Using the unnamed code with r2SCAN, we calculated the substitution energy and density of states near the Fermi level of 15 chlorine-doped crystals. The table summarises these values.

```
crystal   crystal structure                                                               defect  substitution energy (eV)  DOS within 0.4 eV of the Fermi level (states/eV per atom)
Ti7WC4                  R3m                                           Cl-doped, cell of 24 atoms                       2.1                                                       0.70
Ni3Se4                 C2/m                                           Cl-doped, cell of 28 atoms                      -0.2                                                       0.62
ZnCuO2                 P3m1                                           Cl-doped, cell of 36 atoms                       0.6                                                       0.60
PdTe              NiAs type                                           Cl-doped, cell of 32 atoms                      -0.1                                                       0.51
WC                     Immm  Cl-doped, −1.5% biaxial strain in the (110) plane, cell of 32 atoms                       2.8                                                       0.49
Zr6CN3                   R3                                           Cl-doped, cell of 40 atoms                       2.2                                                       0.48
MgPt5P               P4/mmm                                           Cl-doped, cell of 28 atoms                       4.6                                                       0.42
Cu3AsSe4              I-42m                                           Cl-doped, cell of 32 atoms                      -0.8                                                       0.38
Zr2W2C3                 R3m                                           Cl-doped, cell of 28 atoms                       1.7                                                       0.36
TaWO4               P-42_1m                                           Cl-doped, cell of 24 atoms                       3.6                                                       0.32
TiWC2                  R-3m                                           Cl-doped, cell of 52 atoms                       1.4                                                       0.29
TiS                 WC type                                           Cl-doped, cell of 54 atoms                       1.4                                                       0.28
ZrTa4C5                R-3m                                           Cl-doped, cell of 40 atoms                       2.4                                                       0.28
AlMoB                  Cmcm                                           Cl-doped, cell of 30 atoms                       6.6                                                       0.25
CuAsS                  Pnma                                           Cl-doped, cell of 24 atoms                       0.3                                                       0.20
```

In this table, the density of states near the Fermi level and the substitution energy show no clear relation to each other. For the density of states near the Fermi level, the two extremes are Cl-doped Ti7WC4, at 0.70 states/eV per atom, and Cl-doped CuAsS, at 0.20 states/eV per atom. The defects are neutral, and their energies refer to atoms exchanged with the pure elements.